## Ionisation energy, electron affinity and band gap of films that contain tin

This table holds 11 films that contain tin. For each one it gives the ionisation energy, electron affinity and band gap, as calculated with PBEsol in CP2K 2026.2. The crystal structures were relaxed beforehand with r2SCAN.

| crystal | crystal structure | film | ionisation energy (eV) | electron affinity (eV) | band gap (eV) |
|---|---|---|---|---|---|
| TiSnS4(110) | Imma | 5.0 Å | 6.117 | 5.315 | 0.801 |
| ZnSi2SnO6(001) | C2/c | 10.2 Å | 6.030 | 3.208 | 2.823 |
| Mg3SnPb2Se6(010) | C2/m | 12.4 Å | 4.286 | 3.543 | 0.743 |
| SiSn(0001) | P-6m2 | 7.0 Å, H-capped | 4.478 | 4.005 | 0.473 |
| Si2GeSnC2(100) | I-4m2 | 3.5 Å | 4.141 | 3.716 | 0.425 |
| Si3Sn(11-20) | P3m1 | 6.0 Å, H-capped | 5.111 | 3.000 | 2.111 |
| SnPbTeSe(11-20) | R3m | 8.8 Å | 4.582 | 3.770 | 0.811 |
| GeSnO4(100) | I-4m2 | 7.8 Å | 6.581 | 5.086 | 1.494 |
| Si5Sn(11-20) | P3m1 | 8.0 Å, H-capped | 4.645 | 3.487 | 1.158 |
| Ba2SnPbO6(100) | I4/m | 5.9 Å | 5.275 | 4.247 | 1.028 |
| SnPb2Se3(11-20) | P-3m1 | 4.3 Å | 4.660 | 3.426 | 1.233 |

The ionisation energy is highest for GeSnO4(100) (6.581 eV) and lowest for Si2GeSnC2(100) (4.141 eV). The band gap and the ionisation energy tend to rise together. A larger band gap usually comes with a higher ionisation energy. Among the departures from this tendency is SnPb2Se3(11-20). Its band gap of 1.233 eV exceeds the 0.801 eV of TiSnS4(110), whereas its ionisation energy (4.660 eV) is lower than the 6.117 eV found for TiSnS4(110). The ionisation energy averages 5.962 eV over the 3 crystals that contain oxygen. Over the other crystals it averages 4.752 eV. Compare TiSnS4(110) with SnPbTeSe(11-20). Their band gap is close, 0.801 eV and 0.811 eV. But the ionisation energy is 6.117 eV for TiSnS4(110) and 4.582 eV for SnPbTeSe(11-20).